### Density, mean nearest-neighbour distance and formation energy in crystals of space group P-3m1

For this comparison I took 6 crystals of space group P-3m1 and calculated their density, mean nearest-neighbour distance and formation energy with SCAN, using VASP 6.6.1.

```
crystal    density (g/cm³)  mean nearest-neighbour distance (Å)  formation energy (eV/atom)
Au3Pd4Sn2           11.698                                2.667                       -0.06
CsAu3Se2             7.940                                2.653                       -0.56
Al3Cu2               4.840                                2.438                       -0.26
Ru3Si2               8.767                                2.416                       -0.39
Al3Ni2               4.934                                2.416                       -0.72
BaHfP2O8             4.713                                1.683                       -3.20
```

Crystals with a larger mean nearest-neighbour distance mostly turn out to have a higher formation energy as well. CsAu3Se2 and Al3Cu2 break the pattern. With 2.653 Å, CsAu3Se2 has the larger mean nearest-neighbour distance (against 2.438 Å for Al3Cu2), while its formation energy of -0.56 eV/atom is lower than the -0.26 eV/atom of Al3Cu2. The mean nearest-neighbour distances range from 1.683 Å for BaHfP2O8 up to 2.667 Å for Au3Pd4Sn2.